**Crystals that contain bismuth, with calculated mean nearest-neighbour distance and effective electron mass**

Below are 13 crystals that contain bismuth. For each, the table gives mean nearest-neighbour distance and effective electron mass as calculated with r2SCAN+rVV10 in VASP. These calculations do not show whether all of these crystals can be made. Some exist only on paper.

| crystal | mean nearest-neighbour distance (Å) | electron mass (mₑ) |
|---|---|---|
| BiSbTe2S (R3m) | 2.9749 | 0.103 |
| GeBiSbTe4 (R3m) | 2.9961 | 0.109 |
| Ge2Bi2Te5 (P-3m1) | 3.0131 | 0.110 |
| BiIO (P4/nmm) | 2.6823 | 0.299 |
| BiClO (P4/nmm) | 2.5640 | 0.358 |
| BiI3 (P-31m) | 3.0902 | 0.391 |
| NaSn2BiO6 (P4/mmm) | 2.1614 | 0.481 |
| BiBr3 (P-31m) | 2.8742 | 0.505 |
| TaBiC2 (R3m) | 2.1222 | 0.533 |
| TaPb2BiO6 (Pmm2) | 2.0839 | 0.537 |
| GeBi2Se4 (R3m) | 2.8180 | 0.567 |
| VBiC2 (R3m) | 2.0220 | 0.781 |
| BiFeO3 (R3c) | 2.0153 | 3.434 |

Effective electron mass and mean nearest-neighbour distance tend to move in opposite directions. Where the effective electron mass is larger, the mean nearest-neighbour distance is mostly smaller. An example that breaks the trend is BiI3, whose effective electron mass of 0.391 mₑ is larger than the 0.103 mₑ of BiSbTe2S, but whose mean nearest-neighbour distance of 3.0902 Å is larger than the 2.9749 Å of BiSbTe2S. Mean nearest-neighbour distance ranges from 2.0153 Å for BiFeO3 to 3.0902 Å for BiI3.